The table lists the minimum direct gap and minimum optical phonon frequency of 6 crystals of space group R3m. All values were calculated with optB86b-vdW in VASP.

| crystal | minimum direct gap (eV) | min. optical phonon at Γ (cm⁻¹) |
|---|---|---|
| WS2 | 1.89 | 292.9 |
| Si3Ge | 1.10 | 92.0 |
| Al2TeSe | 1.25 | 54.6 |
| Al2CS | 1.79 | 145.9 |
| BN | 4.68 | 736.6 |
| GeS | 0.45 | 110.6 |

The minimum optical phonon frequency ranges from 54.6 cm⁻¹ for Al2TeSe to 736.6 cm⁻¹ for BN. The minimum direct gap and the minimum optical phonon frequency tend to rise together. Where the minimum direct gap is larger, the minimum optical phonon frequency is mostly higher too. Al2TeSe does not fit the pattern when set beside GeS. Its minimum direct gap is larger (1.25 eV against 0.45 eV). Its minimum optical phonon frequency is lower (54.6 cm⁻¹ against 110.6 cm⁻¹).